### Table of transverse speed of sound and mean nearest-neighbour distance for crystals that contain oxygen

The table lists the transverse speed of sound and mean nearest-neighbour distance of 12 crystals that contain oxygen, calculated with PBEsol in the unnamed plane-wave code.

| crystal | transverse speed of sound (km/s) | mean nearest-neighbour distance (Å) |
|---|---|---|
| NaCoO2 (R-3m) | 4.3 | 2.022 |
| Sr3Cu2PbO6 (P-1) | 2.8 | 2.120 |
| AlInAu2O4 (R-3m) | 2.2 | 2.042 |
| Zn4SiGeO8 (I-4) | 2.9 | 1.776 |
| Co3O4 (Fd-3m) | 3.6 | 1.898 |
| Ba2TaAlO6 (P4/mmm) | 3.9 | 2.125 |
| LiAlO2 (P4_12_12) | 4.4 | 1.806 |
| Mg2TaO3 (P-3m1) | 3.9 | 2.096 |
| Ti2ZnCdO6 (R3) | 3.1 | 1.921 |
| Ba2LiReO6 (Fm-3m) | 2.6 | 2.102 |
| La2ReO5 (P4/n) | 2.7 | 2.085 |
| MgNb2O6 (C2/m) | 3.2 | 1.873 |

Sorting by the transverse speed of sound gives no clear order in the mean nearest-neighbour distance.